### Formation energy, lattice parameter a and density of crystals of space group P3m1

We calculate the formation energy, lattice parameter a and density of 8 crystals of space group P3m1 with PBE+D3(BJ), using GPAW, and collect the results below. The mean atomic mass does not come from the calculations. It follows directly from the formula. Calculations of this kind do not show whether all of these crystals can be made, and some of them exist only on paper.

```
crystal     formation energy (eV/atom)  a (Å)  mean atomic mass (u)  density (g/cm³)
Ti2NbMoS8                        −1.18   3.26                    45            4.137
ZrNbTeS3                         −1.12   3.43                    68            5.353
TiTaSe2S2                        −1.07   3.37                    75            6.246
TiSn2Se3S3                       −0.69   3.66                    69            5.060
Nb2Pt3Se9S                       −0.54   3.63                   101            8.162
Ta2Pt3Se9S                       −0.53   3.63                   113            9.026
V2Pt3Se9S                        −0.46   3.65                    95            7.991
ReSeS                            −0.26   3.14                    99            9.279
```

TiSn2Se3S3 tops the table in lattice parameter a with 3.66 Å. ReSeS sits at the bottom with 3.14 Å. These results do not tie the mean atomic mass to the lattice parameter a in any consistent way. The mean lattice parameter a is 3.64 Å over the 3 crystals that contain platinum and 3.37 Å over the others.